Here we list electronic permittivity and minimum optical phonon frequency for 10 crystals of space group Cmcm. The calculations used PBEsol and were run in VASP. Unlike the other values, the mean atomic mass does not come from the calculations. It is fixed by the formula.

```
crystal  mean atomic mass (u)  electronic relative permittivity  min. optical phonon at Γ (cm⁻¹)
SrBiIO2                 91.10                               5.1                               55
TiSiO4                  23.32                               4.7                              -69
BaS2                    67.15                               4.6                              -46
VGaO4                   30.78                               4.4                              149
CsAg2I3                121.56                               4.3                               17
VAlO4                   23.65                               4.1                              180
VInO4                   38.29                               4.1                              102
KAuO2                   67.02                               3.6                               84
Al2O3                   20.39                               3.6                               65
MgSiO3                  20.08                               3.4                              209
```

Crystals with a higher minimum optical phonon frequency mostly have a lower electronic permittivity. There are exceptions. One exception is VGaO4. It has a higher minimum optical phonon frequency than Al2O3 (149 cm⁻¹ against 65 cm⁻¹), but its electronic permittivity is higher (4.4 against 3.6). In the series VAlO4 4.1, VGaO4 4.4, VInO4 4.1, one element moves down its group. The electronic permittivity does not change in one direction. The highest electronic permittivity belongs to SrBiIO2 (5.1). The lowest electronic permittivity belongs to MgSiO3 (3.4). In the phonon table, imaginary frequencies have a minus sign. Any structure with such a frequency is not stable in this form.